# Worked example with crystals of two elements: volumes per atom

Below you will find 8 crystals of two elements. Their volumes per atom were calculated with PBE, and VASP was the program used. Keep in mind that the mean atomic mass needs no calculation of this kind, since the formula already fixes it.

| crystal | structure | volume per atom (Å³) | mean atomic mass (u) |
|---|---|---|---|
| OsSb2 | Pnnm | 22.03 | 144.58 |
| TiW2 | Cmmm | 16.11 | 138.52 |
| TaRu3 | R-3m | 14.80 | 121.04 |
| TaAs2 | C2/m | 18.34 | 110.26 |
| Mg2Bi | P6/mmm | 26.36 | 85.86 |
| SiSn | P-3m1 | 27.83 | 73.40 |
| NbNi3 | Cu3Au type | 12.49 | 67.25 |
| NiS | wurtzite | 16.09 | 45.38 |

Among these crystals, SiSn has the largest volume per atom (27.83 Å³). The smallest value, 12.49 Å³, is found for NbNi3. Within this table, knowing the volume per atom of a crystal does not help to predict its mean atomic mass in any clear way.